Crystals of space group I-4m2 and their lattice parameter a and isotopically pure lattice thermal conductivity at 300 K

We look at the lattice parameter a and isotopically pure lattice thermal conductivity at 300 K of 9 crystals of space group I-4m2. The numbers are calculated, not measured. The method is PET-OMAD-S+D3(BJ), and the program is UPET 0.3.1. Unlike the other columns, the mean atomic mass is not computed. It is taken from the formula.

| crystal | a (Å) | lattice thermal conductivity at 300 K, single isotopes (W/(m K)) | mean atomic mass (u) |
|---|---|---|---|
| TiGeO4 | 3.68 | 19 | 31 |
| Al2BAs3 | 3.73 | 40 | 48 |
| Al2GaAs3 | 3.97 | 34 | 58 |
| ZnCd2S3 | 3.95 | 10 | 64 |
| Al2InAs3 | 4.07 | 15 | 66 |
| Al2GaSb2As | 4.18 | 21 | 74 |
| Al2InSb2As | 4.26 | 8 | 81 |
| ZnCd2Se3 | 4.13 | 5 | 88 |
| ZnCd2Te3 | 4.42 | 4 | 112 |

A higher isotopically pure lattice thermal conductivity at 300 K usually means a lower mean atomic mass in this table. The link is a tendency, not an exact one. Al2GaAs3 and TiGeO4 do not fit the tendency. Al2GaAs3 has a higher isotopically pure lattice thermal conductivity at 300 K (34 W/(m K), against 19 W/(m K) for TiGeO4). Its mean atomic mass is higher all the same (58 u, against 31 u). The series ZnCd2S3 10 W/(m K), ZnCd2Se3 5 W/(m K), ZnCd2Te3 4 W/(m K) replaces one element by the next one down its group. The isotopically pure lattice thermal conductivity at 300 K goes down every time.